**Crystals that contain platinum compared by density and volume per atom**

Using MACE and the MACE-MPA-0 method, we computed the density and volume per atom for 12 crystals that contain platinum, and the table gathers them in one place. One column is different in kind: the mean atomic mass is simply worked out from the formula of each crystal.

| crystal | density (g/cm³) | mean atomic mass (u) | volume per atom (Å³) |
|---|---|---|---|
| Co2Pt3Si10 (I4/mmm) | 7.28 | 66 | 14.964 |
| Al3GaPt2 (Pn-3m) | 8.53 | 90 | 17.549 |
| TiNiPt2Si4 (Pm) | 8.65 | 76 | 14.616 |
| Mn2CoNi12Pt (I4/mmm) | 9.61 | 67 | 11.532 |
| Fe2CuPtB4 (Pm) | 9.65 | 52 | 8.899 |
| La3GdPt4Bi4 (P-43m) | 11.07 | 183 | 27.390 |
| Cu3Ag3Pt (Cmcm) | 11.11 | 101 | 15.147 |
| Ni3Pt (P2/m) | 12.31 | 93 | 12.520 |
| Co2PdPt (Pmmm) | 12.91 | 105 | 13.486 |
| Co2Pt2GePb (P-6m2) | 13.55 | 131 | 16.092 |
| AgPt (Pm) | 15.24 | 151 | 16.506 |
| Au3Pt3W2 (P4mm) | 19.15 | 193 | 16.737 |

The volume per atom ranges from 8.899 Å³ for Fe2CuPtB4 up to 27.390 Å³ for La3GdPt4Bi4. The volume per atom and the mean atomic mass are broadly linked, in that crystals with a larger volume per atom mostly show a higher mean atomic mass. Compare Co2Pt3Si10 and Ni3Pt: the volume per atom is larger for Co2Pt3Si10 (14.964 Å³, against 12.520 Å³), while the mean atomic mass is lower (66 u, against 93 u). Al3GaPt2 and Co2PdPt also go against the trend. Although Al3GaPt2 has the larger volume per atom of the two (17.549 Å³ versus 13.486 Å³), the mean atomic mass of Al3GaPt2 is lower: 90 u, compared with 105 u for Co2PdPt. These results say nothing about whether each crystal can be made in practice, and some of the crystals exist only as calculated structures.